### Calculated estimated Vickers hardness and mean nearest-neighbour distance of crystals of three elements

The table below lists the estimated Vickers hardness and mean nearest-neighbour distance of 13 crystals of three elements, all calculated with r2SCAN in the unnamed plane-wave code.

| crystal | estimated Vickers hardness (GPa) | mean nearest-neighbour distance (Å) |
|---|---|---|
| GaIn6Sb7 (R3) | 3.5 | 2.77 |
| Ga2In5Sb7 (R3m) | 3.5 | 2.76 |
| In2SbAs (P-4m2) | 3.7 | 2.71 |
| In2SbAs (Pmn2_1) | 3.7 | 2.69 |
| GaIn6As7 (R3) | 4.7 | 2.58 |
| Ga2In5As7 (R3m) | 4.7 | 2.56 |
| GaIn6P7 (R3) | 5.6 | 2.49 |
| Ga3AsN2 (I-4m2) | 10.5 | 2.07 |
| Al3AsN2 (I-4m2) | 11.1 | 2.02 |
| Ge3Sn3N8 (Imm2) | 18.9 | 1.99 |
| Si4SnC5 (P3m1) | 24.6 | 1.90 |
| Si3Sn3N8 (Imm2) | 17.9 | 1.90 |
| Si4GeC5 (P3m1) | 29.1 | 1.89 |

In most cases a larger mean nearest-neighbour distance goes with a lower estimated Vickers hardness. Ge3Sn3N8 and Si3Sn3N8 are a case where the tendency fails, since Ge3Sn3N8 has the larger mean nearest-neighbour distance (1.99 Å compared with 1.90 Å) but an estimated Vickers hardness that is higher (18.9 GPa compared with 17.9 GPa). Going down the group in the series GaIn6P7 5.6 GPa, GaIn6As7 4.7 GPa, GaIn6Sb7 3.5 GPa, the estimated Vickers hardness goes down at every step. Taking the 3 crystals that contain silicon on their own gives a mean estimated Vickers hardness of 23.9 GPa, while the rest of the table averages 7.0 GPa. Si3Sn3N8 (mean nearest-neighbour distance 1.90 Å) and Si4GeC5 (mean nearest-neighbour distance 1.89 Å) are nearly identical in mean nearest-neighbour distance but not in estimated Vickers hardness, which is 17.9 GPa and 29.1 GPa respectively.